The ionisation energy and minimum direct gap in this table rest on calculations with r2SCAN in VASP 6.6.1 and cover 10 films that contain magnesium.

```
crystal             crystal structure    film  ionisation energy (eV)  minimum direct gap (eV)
Mg2Si(110)               antifluorite   9.0 Å                    3.98                    0.871
Mg2SnS3(10-10)                  P-3m1  16.4 Å                    4.06                    1.161
Mg5ZnO6(100)                     C2/m  19.0 Å                    5.16                    4.028
MgHgTe2(11-20)                    R3m   9.2 Å                    5.61                    1.641
MgZnCd3Te5(11-20)                 R3m   9.0 Å                    5.65                    2.110
MgZn2Te3(100)                    Imm2   4.4 Å                    5.81                    3.057
Mg3Zn2CdTe6(10-10)               P31m   6.7 Å                    5.92                    2.868
Mg2Zn2SeS3(11-20)                P3m1   9.9 Å                    6.09                    3.026
MgSe(11-20)                  wurtzite   8.4 Å                    6.60                    3.529
MgF2(001)                        Pa-3   7.4 Å                    8.57                    6.490
```

The table places MgF2(001) at the top in ionisation energy with 8.57 eV and Mg2Si(110) at the bottom with 3.98 eV. The ionisation energy and the minimum direct gap mostly rise together: a higher ionisation energy usually comes with a larger minimum direct gap. Compared with Mg5ZnO6(100), Mg3Zn2CdTe6(10-10) has a higher ionisation energy (5.92 eV against 5.16 eV) and still a minimum direct gap that is smaller (2.868 eV against 4.028 eV).